For this exercise we take 11 crystals that contain germanium and tabulate their mean nearest-neighbour distance and density. Every value was calculated with MACE-MPA-0+D3(BJ), using MACE.

| crystal | mean nearest-neighbour distance (Å) | density (g/cm³) |
|---|---|---|
| Li8GeO6 (P6_3cm) | 1.8859 | 2.659 |
| SiGe3O8 (C2) | 1.7075 | 3.526 |
| Si2GeN4 (P2_1/m) | 1.7463 | 3.962 |
| Si3Ge3N8 (P-6) | 1.7634 | 4.318 |
| SiGeSn (C2/m) | 2.4419 | 4.834 |
| TiGe3O8 (C2/m) | 1.9019 | 5.581 |
| ZrGeSn2O8 (I-4) | 1.9437 | 6.603 |
| GeSn3O8 (C2/m) | 1.9763 | 6.635 |
| Hf3Ge3N4O6 (Amm2) | 1.9535 | 7.478 |
| Hf3GeO8 (Cmmm) | 1.9906 | 8.643 |
| Ti3Pt3Si2Ge (P-6) | 2.4838 | 10.817 |

Crystals with a larger mean nearest-neighbour distance tend, on the whole, to have a higher density as well. Compare SiGeSn with Hf3Ge3N4O6: SiGeSn has the larger mean nearest-neighbour distance, 2.4419 Å as against 1.9535 Å, and yet its density (4.834 g/cm³) is lower than that of Hf3Ge3N4O6 (7.478 g/cm³). At one end of the range of densities stands Ti3Pt3Si2Ge, with 10.817 g/cm³. At the other end is Li8GeO6, with 2.659 g/cm³. It should be borne in mind that such calculations cannot tell us whether every one of these crystals can be made. Some exist only on paper.